## Calculated lattice parameter a and shear modulus of crystals with the rock-salt structure

Listed here are 15 crystals with the rock-salt structure with their lattice parameter a and shear modulus, all calculated with MACE-MPA-0 using MACE.

<table>
<tr><th>crystal</th><th>a (Å)</th><th>shear modulus (GPa)</th></tr>
<tr><td>NaBr</td><td>6.043</td><td>11</td></tr>
<tr><td>LiI</td><td>6.051</td><td>12</td></tr>
<tr><td>InTe</td><td>6.296</td><td>15</td></tr>
<tr><td>AlTe</td><td>5.878</td><td>24</td></tr>
<tr><td>MnS</td><td>5.117</td><td>33</td></tr>
<tr><td>LaAs</td><td>6.203</td><td>43</td></tr>
<tr><td>GdS</td><td>5.620</td><td>46</td></tr>
<tr><td>FeN</td><td>4.087</td><td>53</td></tr>
<tr><td>GaP</td><td>5.125</td><td>55</td></tr>
<tr><td>NbP</td><td>4.954</td><td>77</td></tr>
<tr><td>GaN</td><td>4.264</td><td>114</td></tr>
<tr><td>YN</td><td>4.915</td><td>121</td></tr>
<tr><td>ZrN</td><td>4.610</td><td>127</td></tr>
<tr><td>VC</td><td>4.158</td><td>197</td></tr>
<tr><td>BN</td><td>3.489</td><td>211</td></tr>
</table>

Of the crystals listed, BN has the highest shear modulus (211 GPa) and NaBr the lowest shear modulus (11 GPa). Where the lattice parameter a is larger, the shear modulus is generally lower.

YN is an exception: its lattice parameter a is larger than that of FeN (4.915 Å against 4.087 Å), yet its shear modulus is higher (121 GPa against 53 GPa). With lattice parameters a of 4.087 Å and 4.158 Å, FeN and VC are hardly distinguishable by lattice parameter a, yet the shear modulus is 53 GPa for the one and 197 GPa for the other.